Worked example with crystals that contain fluorine: mean nearest-neighbour distance, effective electron mass and formation energy

The table below lists the mean nearest-neighbour distance, effective electron mass and formation energy of 19 crystals that contain fluorine, all calculated with r2SCAN+rVV10 in the unnamed plane-wave code.

\begin{tabular}{lrrrr}
\hline
crystal & structure & mean nearest-neighbour distance (Å) & electron mass (mₑ) & formation energy (eV/atom) \\
\hline
Y2Cl3F3 & P-6m2 & 2.544 & 0.97 & -3.1937 \\
SrGeF6 & Fm-3m & 1.871 & 0.63 & -3.3182 \\
Sc2Cl3F3 & P-6m2 & 2.298 & 1.53 & -2.7837 \\
PH2C8OF3 & P-1 & 1.305 & 3.20 & -0.4211 \\
Ca2GeSnF8 & P4mm & 2.155 & 0.72 & -3.2206 \\
SrZnF4 & Cmc2\_1 & 2.064 & 0.54 & -3.4375 \\
BaZnF4 & Cmc2\_1 & 2.098 & 0.52 & -3.4474 \\
HfGaN2F & P-6m2 & 1.963 & 0.24 & -1.4293 \\
Lu2Cl3F3 & P-6m2 & 2.493 & 0.99 & -3.0563 \\
Ta2PtP3F3 & Cm & 2.181 & 0.54 & -1.3315 \\
RbKAl2F8 & Cmmm & 1.964 & 0.51 & -3.6920 \\
Ba4Cl5F3 & Pm & 2.810 & 0.84 & -3.4479 \\
HfTl4SnF12 & P-3m1 & 2.171 & 0.66 & -2.8369 \\
PbH22C16Br6N2F2 & P-1 & 1.333 & 2.45 & -0.3494 \\
Sr2GeSnF8 & P4mm & 2.204 & 0.71 & -3.2989 \\
YCuCl2F2 & P4mm & 2.305 & 0.45 & -2.5996 \\
ZnPbF4 & Cmc2\_1 & 2.069 & 0.84 & -2.6060 \\
SnPbF4 & P4/nmm & 2.271 & 0.65 & -2.5309 \\
LuCuCl2F2 & P4mm & 2.300 & 0.39 & -2.5445 \\
\hline
\end{tabular}

Within this table, knowing the mean nearest-neighbour distance of a crystal does not help to predict its formation energy in any clear way. Even with almost the same mean nearest-neighbour distance, 2.155 Å for Ca2GeSnF8 and 2.181 Å for Ta2PtP3F3, these two crystals differ clearly in formation energy, at −3.2206 eV/atom and −1.3315 eV/atom.